Films with (11-20) faces that contain bismuth: calculated work function and surface energy

This memo covers 6 films with (11-20) faces that contain bismuth. For each one the table gives the work function and surface energy, calculated with PBE in CP2K.

```
crystal,crystal structure,film,work function (eV),surface energy (J/m²)
NiPdBiSb(11-20),P3m1,4.1 Å,4.02,0.52
TlBiS2(11-20),R-3m,6.2 Å,4.33,0.52
CuAuSnBi(11-20),P3m1,6.7 Å,4.49,0.57
TlBi2(11-20),P6/mmm,8.6 Å,3.95,0.25
KBiO3(11-20),R-3c,12.1 Å,6.39,0.70
In2Bi(11-20),P6_3/mmc,11.0 Å,4.07,0.30
```

The work function ranges from 3.95 eV for TlBi2(11-20) to 6.39 eV for KBiO3(11-20). Sorting the table by surface energy puts most crystals in a similar order by work function, so a higher surface energy usually means a larger work function. One exception is NiPdBiSb(11-20): its surface energy is higher than that of In2Bi(11-20) (0.52 J/m² against 0.30 J/m²), yet its work function is smaller (4.02 eV against 4.07 eV).